This table gives the gap between filled and empty levels and maximum atomic spin moment for 6 point defects in crystals that contain chlorine. The values come from calculations with PBE, done in SIESTA 5.4.2. All structures had first been relaxed with r2SCAN.

```
crystal	crystal structure	defect	gap between filled and empty levels (eV)	max. spin moment of an atom (μB)
Na3ClO	Pm-3m	O interstitial, cell of 41 atoms	0.00	1.051
CaClF	P6_3/mmc	Sc-doped, cell of 24 atoms	0.37	0.806
CaHClO	P6_3mc	12.5% P	0.00	0.682
LuYCl6	P-6	Cl vacancy (next to 8 Cl, 2 Lu and 1 Y), cell of 23 atoms	0.25	0.350
LaCl3	P6_3/m	Cl vacancy, cell of 23 atoms	0.28	0.289
Na6BrClO2	Fm-3m	Se-doped, cell of 40 atoms	0.00	0.215
```

The gap between filled and empty levels does not follow the maximum atomic spin moment in any clear way in this table. If only the 3 crystals that contain oxygen are counted, the mean gap between filled and empty levels is 0.00 eV. The other crystals give a mean of 0.30 eV.